The following table gives density of states near the Fermi level and substitution energy for 15 point defects in crystals that contain scandium, as calculated by the unnamed code at the PBEsol level.

| crystal | crystal structure | defect | DOS within 0.4 eV of the Fermi level (states/eV per atom) | substitution energy (eV) |
|---|---|---|---|---|
| MgSc | CsCl type | Pb-doped, cell of 32 atoms | 1.06 | −1.3 |
| Sc6In2O | Fm-3m | Cd-doped, cell of 36 atoms | 0.99 | 0.5 |
| Sc9Al3O2 | P-3m1 | Sn-doped, cell of 28 atoms | 0.86 | −0.7 |
| Mg3Sc | Cu3Au type | Pb-doped, cell of 32 atoms | 0.82 | −1.0 |
| ScCu2N2Cl | P-6m2 | Zr-doped, cell of 24 atoms | 0.74 | −0.6 |
| Sc5Ge3 | P6_3/mcm | Ti-doped, cell of 32 atoms | 0.72 | 0.4 |
| Sc3InO | Pm-3m | P-doped, cell of 35 atoms | 0.66 | 4.2 |
| Sc4GaPt3 | R-3m | In-doped, cell of 32 atoms | 0.66 | 0.5 |
| Sc2BiP | P6_3/mmc | Sb-doped, cell of 32 atoms | 0.60 | −0.4 |
| Sc4Ir7Si6 | Im-3m | Ti-doped, cell of 34 atoms | 0.44 | 0.7 |
| Sc3B5As8 | Pm | C-doped, cell of 32 atoms | 0.32 | 2.0 |
| ScB2 | P6/mmm | Mg-doped, cell of 24 atoms | 0.27 | 2.4 |
| Sc3GeN2 | P6_3/mmc | As-doped, cell of 36 atoms | 0.22 | 3.6 |
| Y4ScAs5 | I4/m | Hf-doped, cell of 40 atoms | 0.14 | 0.5 |
| ScN | rock salt | Ca-doped, cell of 54 atoms | 0.11 | 3.5 |

Density of states near the Fermi level and substitution energy tend to move in opposite directions across the table. The tendency does not hold for P-doped Sc3InO compared with Hf-doped Y4ScAs5. Although P-doped Sc3InO has the higher density of states near the Fermi level (0.66 states/eV per atom, against 0.14 states/eV per atom for Hf-doped Y4ScAs5), its substitution energy of 4.2 eV is higher than the 0.5 eV of Hf-doped Y4ScAs5. Density of states near the Fermi level ranges from 0.11 states/eV per atom for Ca-doped ScN to 1.06 states/eV per atom for Pb-doped MgSc. Each defect is neutral, and its energy is computed for atoms exchanged with the pure elements.